This table lists the mean nearest-neighbour distance and density of states near the Fermi level of 15 crystals of space group P4/mmm, calculated with PBE in VASP 6.6.1.

```
crystal    mean nearest-neighbour distance (Å)  DOS within 0.2 eV of the Fermi level (states/eV per atom)
FeRe2SnC                                  2.18                                                       0.89
ZrNbO4                                    2.18                                                       0.76
NbMoN2                                    2.20                                                       0.66
HfWSi2                                    2.68                                                       0.62
Zn2Fe3Ni5                                 2.51                                                       0.60
HfNiGe5                                   2.60                                                       0.58
TaMoCN                                    2.18                                                       0.54
Ta2SiN                                    2.40                                                       0.53
AlTlNi2                                   2.67                                                       0.48
ZrNbGe2O6                                 2.17                                                       0.37
NaAs                                      3.01                                                       0.36
YTiSO2                                    2.20                                                       0.34
KLaNb2O6                                  2.18                                                       0.29
Zn2AlCu3                                  2.57                                                       0.24
KTi2FeO6                                  2.08                                                       0.19
```

Knowing the density of states near the Fermi level of a crystal here doesn't tell you much about its mean nearest-neighbour distance. Among these, FeRe2SnC has the highest density of states near the Fermi level (0.89 states/eV per atom) and KTi2FeO6 has the lowest density of states near the Fermi level (0.19 states/eV per atom).

Keep in mind that these results say nothing about whether each crystal can be made. Some are known only from calculations.